# Volume per atom and density in crystals of three elements

This table covers 11 crystals of three elements. Its columns give the volume per atom and density. The numbers come from MACE-MPA-0 calculations run in MACE.

| crystal | structure | volume per atom (Å³) | density (g/cm³) |
|---|---|---|---|
| LiMg2Ge | Heusler | 18.5 | 2.880 |
| Na4SnO3 | Cc | 17.3 | 3.095 |
| Ti3VSi8 | Pmm2 | 13.9 | 4.169 |
| Sn2SbBr | R-3m | 32.1 | 5.682 |
| Ga3InN4 | P3m1 | 12.7 | 6.226 |
| HgCdTe2 | R3m | 36.9 | 6.392 |
| GaIn3O6 | Pm | 13.0 | 6.531 |
| HfTiO4 | Pc | 11.1 | 7.264 |
| LuInO3 | I4/mcm | 13.3 | 8.439 |
| Hf3SnO8 | Cmmm | 11.0 | 9.858 |
| HfInN2 | P4/mmm | 12.4 | 10.783 |

The density is highest for HfInN2. Its value is 10.783 g/cm³. The density is lowest for LiMg2Ge. Its value is 2.880 g/cm³. The volume per atom and the density tend to move in opposite directions. Where the volume per atom is larger, the density is usually lower. A few crystals may not follow this. Be careful with this trend. For HgCdTe2, the volume per atom is 36.9 Å³ and the density is 6.392 g/cm³. For Na4SnO3, the volume per atom is 17.3 Å³ and the density is 3.095 g/cm³. Here the larger volume per atom comes with a density that is higher. At first this result may look odd. The crystal HgCdTe2 has the larger volume per atom, but it is denser than Na4SnO3. The explanation is the mean atomic mass: 142.1 u for HgCdTe2 and 32.3 u for Na4SnO3. Density is mean atomic mass over volume per atom. So the heavier atoms of HgCdTe2 account for its higher density. The table contains 3 crystals that contain hafnium. For these, the mean density comes to 9.302 g/cm³. For all others it comes to 5.427 g/cm³.